## Change in volume per atom and distance to the site's neighbours in point defects in crystals that contain cobalt

This table covers 14 point defects in crystals that contain cobalt. It shows change in volume per atom and distance to the site's neighbours. Each value is a MACE-MPA-0 result from MACE.

```
crystal      crystal structure                      defect  change in volume (%)  mean distance to neighbours (Å)
AlCo3Pt2                  P2/m                      25% Zn                 −1.92                            2.602
Ti3Co3Si2Ge              P-62m  Ni-doped, cell of 27 atoms                 −0.55                            2.484
FeCo2Ge                Heusler                    12.5% Ni                 −0.46                            2.499
Co4Cu3                    P3m1                    5.56% Ni                 −0.20                            2.529
ZnCoPt2O4                 P2/m   N-doped, cell of 32 atoms                 −0.04                            1.992
YCo5                    P6/mmm                    6.67% Ni                 −0.01                            2.443
FeCo                      C2/m                    8.33% Ni                  0.03                            2.478
TaCo2                 P6_3/mmc                    12.5% Fe                  0.40                            2.379
Co3Mo                 P6_3/mmc  Cu-doped, cell of 24 atoms                  0.47                            2.562
CoCu2SnS4                I-42m  Mn-doped, cell of 32 atoms                  1.06                            2.382
TaNbCo4                  P-3m1                      25% Zr                  1.12                            2.859
CoCl2                    I-42d  In-doped, cell of 30 atoms                  2.34                            2.435
Co3S4                    Fd-3m                    16.7% Mn                  2.35                            2.328
FeCoSi4                   R-3m  Al-doped, cell of 24 atoms                  3.47                            2.512
```

- Of all the crystals here, Al-doped FeCoSi4 has the largest change in volume per atom. Its value is 3.47 %. The smallest change in volume per atom is that of AlCo3Pt2 with 25% Zn, −1.92 %.
- No clear link between distance to the site's neighbours and change in volume per atom appears here.
- By distance to the site's neighbours, Ni-doped Ti3Co3Si2Ge and Al-doped FeCoSi4 are almost equal (2.484 Å and 2.512 Å). By change in volume per atom, they are not: −0.55 % against 3.47 %.